Debye temperature and formation energy for a set of crystals of space group C2/m that contain nitrogen

We calculated the Debye temperature and formation energy of 10 crystals of space group C2/m that contain nitrogen with MACE-MPA-0 in MACE and give the results in the table.

| crystal | elastic Debye temperature (K) | formation energy (eV/atom) |
|---|---|---|
| HfTi5N6 | 713 | -1.78 |
| Sc3InN4 | 711 | -1.40 |
| ZrTi2N3 | 688 | -1.71 |
| Y3Sc2AlN6 | 669 | -1.56 |
| Y3Sc2InN6 | 624 | -1.42 |
| ZrHfTi2N4 | 607 | -1.74 |
| Y3Sc2GaN6 | 586 | -1.41 |
| Y2C3N6 | 494 | -0.88 |
| TaNb3N4 | 433 | -0.96 |
| TaNb4N5 | 391 | -0.95 |

The highest Debye temperature in the set belongs to HfTi5N6 at 713 K, the lowest to TaNb4N5 at 391 K. On the whole, the Debye temperature falls as the formation energy rises: where the formation energy is higher, the Debye temperature tends to be lower. This does not hold for Sc3InN4 against ZrHfTi2N4. With -1.40 eV/atom its formation energy is higher than the -1.74 eV/atom of ZrHfTi2N4, but its Debye temperature is higher: 711 K compared with 607 K. Averaged over the 3 crystals that contain titanium, the Debye temperature is 669 K. Over the rest it is 558 K.